I calculated the product of resistivity and mean free path and elastic constant C13 for 9 crystals that contain silver with PBEsol, using the unnamed plane-wave code, and list the results below.

\begin{tabular}{lrrr}
\hline
crystal & structure & resistivity × mean free path (×10⁻¹⁶ Ω m²) & C13 (GPa) \\
\hline
Y3Zn2Ag & P4/mmm & 17.249 & 52 \\
TiGa2Ag & I-4m2 & 10.190 & 81 \\
TiAlAg & I4mm & 15.724 & 97 \\
InAgAu2 & P3m1 & 12.929 & 108 \\
Al3Co2Ag & P4/mmm & 12.339 & 129 \\
TiCuAgW & P4mm & 9.317 & 138 \\
NiCu2Ag & P4/mmm & 8.982 & 152 \\
NiAgRu2 & I4/mmm & 5.791 & 196 \\
TiAgIr2 & P4/mmm & 10.040 & 203 \\
\hline
\end{tabular}

The product of resistivity and mean free path ranges from 5.791 ×10⁻¹⁶ Ω m² for NiAgRu2 to 17.249 ×10⁻¹⁶ Ω m² for Y3Zn2Ag. As a rule, a larger product of resistivity and mean free path goes with a lower elastic constant C13 here, with some exceptions. InAgAu2 goes against this. Its product of resistivity and mean free path is larger than that of TiGa2Ag (12.929 ×10⁻¹⁶ Ω m² against 10.190 ×10⁻¹⁶ Ω m²), yet its elastic constant C13 is higher (108 GPa against 81 GPa).